We calculated the maximum zone-centre phonon frequency without LO shift and formation energy of 12 crystals of space group R3m. The method was PBEsol. The calculations ran in VASP 6.6.1. The mean atomic mass comes from the formula alone. No calculation was needed for it.

```
crystal,"max. phonon at Γ, no LO shift (cm⁻¹)",formation energy (eV/atom),mean atomic mass (u)
MgTiO3,719,-2.76,24
In2O3,593,-1.58,56
LiAlS2,564,-1.14,25
ZnHgO2,560,-0.81,74
ZnGaPS,372,-0.59,50
Zn4TeSe3,236,-0.58,78
ZnBeTeS,472,-0.46,59
CuSiAsS,549,-0.30,50
Cd2PI,300,-0.26,96
HgNO3,1266,-0.25,53
Ti2Si3C5,844,-0.16,24
AgAuCl2,171,-0.13,94
```

As a rule, a higher mean atomic mass goes with a lower maximum zone-centre phonon frequency without LO shift in this table. Compare ZnHgO2 with ZnGaPS. ZnHgO2 has a mean atomic mass of 74 u, ZnGaPS one of 50 u. Still, ZnHgO2 has a higher maximum zone-centre phonon frequency without LO shift, with 560 cm⁻¹ against 372 cm⁻¹. HgNO3 and LiAlS2 are another exception. HgNO3 has the higher mean atomic mass, with 53 u against 25 u. Yet its maximum zone-centre phonon frequency without LO shift of 1266 cm⁻¹ is higher than that of LiAlS2, which is 564 cm⁻¹. HgNO3 has the highest maximum zone-centre phonon frequency without LO shift, with 1266 cm⁻¹. AgAuCl2 has the lowest, with 171 cm⁻¹. 4 crystals in the table contain oxygen. Their mean maximum zone-centre phonon frequency without LO shift is 784 cm⁻¹. The mean for the others is 438 cm⁻¹.